# Films that contain potassium, calculated ionisation energy and surface energy

The ionisation energy and surface energy of 8 films that contain potassium were calculated with PBEsol in VASP 6.6.1 and are listed below.

| crystal | crystal structure | film | ionisation energy (eV) | surface energy (J/m²) |
|---|---|---|---|---|
| KBrF6(11-20) | R-3 | 7.6 Å | 8.6 | 0.041 |
| RbK2Cl3(110) | I4/mmm | 9.5 Å | 6.1 | 0.119 |
| KNbS2(11-20) | P6_3/mmc | 6.8 Å | 2.6 | 1.104 |
| K2BiSbTe4(010) | C2/m | 11.2 Å | 4.4 | 0.376 |
| KC(100) | Immm | 9.3 Å | 3.8 | 0.300 |
| KLiNb2Se4(11-20) | P-3m1 | 7.0 Å | 3.3 | 1.097 |
| RbKIBr(110) | P4/mmm | 13.8 Å | 5.8 | 0.099 |
| KH(001) | rock salt | 5.6 Å | 3.8 | 0.149 |

The ionisation energy is highest for KBrF6(11-20) (8.6 eV) and lowest for KNbS2(11-20) (2.6 eV). Crystals with a higher ionisation energy mostly have a lower surface energy. Counterexample: K2BiSbTe4(010) and KH(001). Ionisation energy: 4.4 eV and 3.8 eV. Surface energy: 0.376 J/m² and 0.149 J/m². So K2BiSbTe4(010) has the higher ionisation energy and yet the higher surface energy.